The following table contains calculated values of the density and volume per atom for 9 crystals of the CdI2 type. The calculations were performed in GPAW with PBE+D4. The mean atomic mass is included for reference. It is determined by the formula, not by the calculations.

| crystal | density (g/cm³) | mean atomic mass (u) | volume per atom (Å³) |
|---|---|---|---|
| PtSe2 | 9.849 | 118 | 19.84 |
| TiSe2 | 5.432 | 69 | 20.97 |
| TaSe2 | 8.753 | 113 | 21.43 |
| HfS2 | 6.074 | 81 | 22.11 |
| ZrS2 | 3.861 | 52 | 22.27 |
| SnS2 | 4.484 | 61 | 22.57 |
| ZrSe2 | 5.548 | 83 | 24.86 |
| SnSe2 | 5.940 | 92 | 25.78 |
| HfTe2 | 8.278 | 145 | 29.00 |

No clear relation between volume per atom and density is apparent in this table. The density of a crystal is its mean atomic mass divided by its volume per atom. For mass in u and volume in Å³, a factor of 1.6605 converts the result to g/cm³.